### Calculated density of states near the Fermi level and distance to the site's neighbours of point defects in crystals that contain platinum

Here we look at 11 point defects in crystals that contain platinum. For each one, rVV10 calculations in the unnamed plane-wave code gave the density of states near the Fermi level and distance to the site's neighbours shown in the table.

| crystal | crystal structure | defect | DOS within 0.4 eV of the Fermi level (states/eV per atom) | mean distance to neighbours (Å) |
|---|---|---|---|---|
| TaPt3Se4S4 | P3m1 | I-doped, cell of 36 atoms | 0.26 | 3.0451 |
| Zr3PtTe4S4 | Pm | Br-doped, cell of 24 atoms | 0.27 | 3.0112 |
| PtSnSe4 | P-3m1 | Sb-doped, cell of 24 atoms | 0.28 | 2.8372 |
| PtSe2 | CdI2 type | Y-doped, cell of 27 atoms | 0.29 | 2.8189 |
| PdPt5Se12 | C2/m | Br-doped, cell of 36 atoms | 0.28 | 2.7771 |
| Pt5Te2Se8 | C2/m | Sb-doped, cell of 30 atoms | 0.31 | 2.6944 |
| HfPtTe2Se2 | P3m1 | Sb-doped, cell of 24 atoms | 0.33 | 2.6856 |
| TiPt2SnSe8 | P3m1 | Ga-doped, cell of 48 atoms | 0.33 | 2.6559 |
| TiNb2PtS8 | P3m1 | Zr-doped, cell of 48 atoms | 0.40 | 2.5686 |
| ZrPtTeS3 | P3m1 | 16.7% As | 0.34 | 2.5171 |
| VPt3S8 | P-3m1 | Nb-doped, cell of 36 atoms | 0.41 | 2.5095 |

Start with the extremes: the distance to the site's neighbours is largest for I-doped TaPt3Se4S4, at 3.0451 Å, and smallest for Nb-doped VPt3S8, at 2.5095 Å. Compare the density of states near the Fermi level and distance to the site's neighbours columns: a higher density of states near the Fermi level tends to go with a smaller distance to the site's neighbours. Not every pair follows this. For Y-doped PtSe2 and Br-doped PdPt5Se12 the density of states near the Fermi level is 0.29 states/eV per atom and 0.28 states/eV per atom, and the distance to the site's neighbours is 2.8189 Å and 2.7771 Å, so Y-doped PtSe2 has the higher density of states near the Fermi level but the larger distance to the site's neighbours.